**Computed values for crystals of space group Pmm2: band gaps**

The table lists the band gaps of 6 crystals of space group Pmm2, calculated with PBEsol in the unnamed code. Of the listed quantities, the mean atomic mass is the one that does not depend on the calculations, since the formula determines it.

| crystal | band gap (eV) | mean atomic mass (u) |
|---|---|---|
| Ba2ZrTiO6 | 2.41 | 51 |
| Sr2NbBiO6 | 1.39 | 57 |
| RuW2MoC4 | 0.00 | 77 |
| Zn3CdSe4 | 0.94 | 78 |
| ZrHf2NbSi4 | 0.00 | 82 |
| AlCuAg2 | 0.00 | 77 |

The band gap mostly runs against the mean atomic mass: crystals with a higher mean atomic mass generally show a smaller band gap. Compare Zn3CdSe4 with RuW2MoC4: the mean atomic mass is higher for Zn3CdSe4 (78 u) than for RuW2MoC4 (77 u), while the band gap of Zn3CdSe4 (0.94 eV) is larger than that of RuW2MoC4 (0.00 eV). This is an exception to the tendency.